The table below gives the density of states near the Fermi level, degree of spin polarisation near the Fermi level and net spin moment per atom for 18 crystals of four elements. All values were obtained from PBE calculations carried out in FLEUR. The crystal structures used in these calculations had been relaxed beforehand with LDA.

| crystal | DOS within 0.2 eV of the Fermi level (states/eV per atom) | degree of spin polarisation (%) | net moment per atom (μB) |
|---|---|---|---|
| Sm2YZn4Cd (R-3m) | 1.855 | 69.74 | 1.50 |
| MnFeCo3Pd3 (Pmmm) | 1.120 | 18.32 | 1.43 |
| MnFeCo3Pt3 (Pmmm) | 1.242 | 4.05 | 1.27 |
| MnFeCo3Ni3 (Pmmm) | 1.128 | 9.85 | 1.17 |
| FeCoNi4Pt2 (Pmmm) | 1.183 | 65.52 | 1.02 |
| Fe2CoPtB2 (Fmm2) | 0.843 | 40.97 | 0.84 |
| Mn6ZnGeC2 (P4/mmm) | 0.721 | 37.55 | 0.77 |
| Fe2Pd4SiGe (P4/mmm) | 0.933 | 63.36 | 0.73 |
| Fe2CoNiB2 (Fmm2) | 0.982 | 24.70 | 0.68 |
| Mn2Al2SnPb (P4mm) | 0.623 | 58.64 | 0.56 |
| Mn2Al2GePb (P4mm) | 0.598 | 64.65 | 0.55 |
| CoNiPt2Si2 (R-3m) | 0.684 | 52.26 | 0.31 |
| TiMnPb2O6 (P4/mmm) | 0.116 | 92.14 | 0.30 |
| InCoCuPd (F-43m) | 1.179 | 65.24 | 0.25 |
| CsKMoF6 (F-43m) | 0.819 | 100.00 | 0.22 |
| VCu2BrN2 (P-6m2) | 0.621 | 7.55 | 0.13 |
| Fe2CoNiB4 (Pm) | 0.486 | 61.79 | 0.12 |
| LaMn2BiSb (P3m1) | 0.594 | 6.87 | 0.03 |

- Among the crystals considered, Sm2YZn4Cd has the highest density of states near the Fermi level (1.855 states/eV per atom), whereas TiMnPb2O6 has the lowest density of states near the Fermi level (0.116 states/eV per atom).
- The density of states near the Fermi level and the net spin moment per atom are positively correlated: where the density of states near the Fermi level is higher, the net spin moment per atom is usually larger too.
- This trend is not without exceptions. InCoCuPd has a higher density of states near the Fermi level than Mn6ZnGeC2 (1.179 states/eV per atom against 0.721 states/eV per atom), yet its net spin moment per atom is smaller (0.25 μB against 0.77 μB).
- Another deviation is found when CsKMoF6 is compared with Mn2Al2GePb. The higher density of states near the Fermi level belongs to CsKMoF6 (0.819 states/eV per atom, compared with 0.598 states/eV per atom for Mn2Al2GePb), but the net spin moment per atom of CsKMoF6, 0.22 μB, is smaller than that of Mn2Al2GePb, 0.55 μB.
- Along the series MnFeCo3Ni3 1.128 states/eV per atom, MnFeCo3Pd3 1.120 states/eV per atom, MnFeCo3Pt3 1.242 states/eV per atom, in which a single element is replaced by the next member down its group, the density of states near the Fermi level does not change monotonically.

It should be kept in mind that such calculations do not establish whether every one of these crystals can be synthesised, and several exist only on paper.